### Calculated work function and density of states near the Fermi level of films with (100) faces

This table holds 7 films with (100) faces. For each one it gives the work function and density of states near the Fermi level, as calculated with r2SCAN in VASP. The structures used here come from an earlier relaxation with PBE.

```
crystal         crystal structure                     film  work function (eV)  DOS within 0.2 eV of the Fermi level (states/eV per atom)
WSiGe(100)                   Cmmm                    7.0 Å                 4.4                                                       0.58
NiRuGe2(100)                 P2_1                   14.3 Å                 4.5                                                       0.42
InAg(100)                       –   7 Å, In at the surface                 4.2                                                       0.40
Ir3Te4Se2(100)                  –  10 Å, Se at the surface                 5.3                                                       0.65
PdIrGe(100)                P4/nmm                    7.8 Å                 4.9                                                       0.64
TiSi2(100)                   Cmcm                    8.9 Å                 4.6                                                       0.54
TaNbN(100)                 P4/nmm                    6.3 Å                 3.6                                                       0.70
```

The density of states near the Fermi level is highest for TaNbN(100) (0.70 states/eV per atom) and lowest for InAg(100) (0.40 states/eV per atom). No clear pattern connects the density of states near the Fermi level with the work function in this table.